### Mean nearest-neighbour distance, density of states near the Fermi level and work function across a set of films that contain silver

For this exercise we calculated the mean nearest-neighbour distance, density of states near the Fermi level and work function of 13 films that contain silver with PBEsol, using VASP, and collected the results in the table.

```
crystal       crystal structure                     film  mean nearest-neighbour distance (Å)  DOS within 0.2 eV of the Fermi level (states/eV per atom)  work function (eV)
TiAg(100)                P4/nmm                    4.3 Å                                2.681                                                       1.39               3.941
LiAg2Sn(110)            Heusler                    4.6 Å                                2.771                                                       0.34               4.009
Al3Ag(010)                 R-3m                    5.8 Å                                2.711                                                       0.40               4.219
AlAg4(10-11)               R-3m                   10.0 Å                                2.725                                                       0.29               4.242
InAg(100)                     –   7 Å, In at the surface                                2.896                                                       0.40               4.254
AlCuAg(010)                Imm2                    4.8 Å                                2.557                                                       0.40               4.301
AgRh4(110)                    –  13 Å, Ag at the surface                                2.649                                                       1.14               4.442
CoAgIr(100)                Imm2                    5.4 Å                                2.463                                                       1.20               4.456
Ag2Pt3(001)                C2/m                   13.5 Å                                2.725                                                       0.87               4.542
NiCu2Ag(100)              I-4m2                    7.4 Å                                2.506                                                       0.62               4.719
Ag2Pd(100)                 C2/m                    6.9 Å                                2.779                                                       0.39               4.923
Ag2O(11-20)           CdI2 type                    4.6 Å                                2.238                                                       0.97               5.219
AgW2(001)                  Fmmm                    6.9 Å                                2.695                                                       0.96               5.636
```

No crystal in the table exceeds InAg(100) in mean nearest-neighbour distance (2.896 Å), and none falls below Ag2O(11-20) (2.238 Å). Compare the mean nearest-neighbour distance with the density of states near the Fermi level: where the first is larger, the second is usually lower. InAg(100) and AlAg4(10-11) go against this. The mean nearest-neighbour distance is larger for InAg(100) (2.896 Å) than for AlAg4(10-11) (2.725 Å), whereas the density of states near the Fermi level of InAg(100), 0.40 states/eV per atom, is higher than that of AlAg4(10-11), 0.29 states/eV per atom.